### Calculated transverse speed of sound and elastic constant C44 of crystals of space group P4/mmm

Here we look at 11 crystals of space group P4/mmm. Their transverse speed of sound and elastic constant C44 were calculated in VASP 6.6.1 with PBEsol, and the table below shows the results.

| crystal | transverse speed of sound (km/s) | C44 (GPa) |
|---|---|---|
| BaZrSeO2 | 3.3 | 34.05 |
| Hg4TeSe2S | 1.4 | 16.51 |
| BaNaTa2O6 | 3.7 | 82.94 |
| LaSc2S4Br | 2.2 | 6.38 |
| Rb2NaAuO | 1.6 | 11.26 |
| SrPdO2 | 3.0 | 42.81 |
| NbTeF2 | 2.7 | 22.93 |
| SiGePb6O2 | 1.5 | 15.01 |
| HfWC2 | 3.8 | 182.45 |
| Na2TaNbO6 | 4.5 | 77.76 |
| InPt2Ir | 2.3 | 120.59 |

The elastic constant C44 is highest for HfWC2, at 182.45 GPa, and lowest for LaSc2S4Br, at 6.38 GPa. As a rule, though not without exceptions, the crystals whose transverse speed of sound is higher are also those whose elastic constant C44 is higher.

Not every pair follows the trend. Compare BaZrSeO2 and InPt2Ir: the transverse speed of sound is 3.3 km/s for BaZrSeO2 and 2.3 km/s for InPt2Ir, while the elastic constant C44 is 34.05 GPa and 120.59 GPa, so here the elastic constant C44 is lower for the crystal whose transverse speed of sound is higher. You will find one more exception when you look at LaSc2S4Br and Hg4TeSe2S: the transverse speed of sound of LaSc2S4Br is higher, 2.2 km/s against 1.4 km/s, while its elastic constant C44 is still lower, 6.38 GPa compared with 16.51 GPa.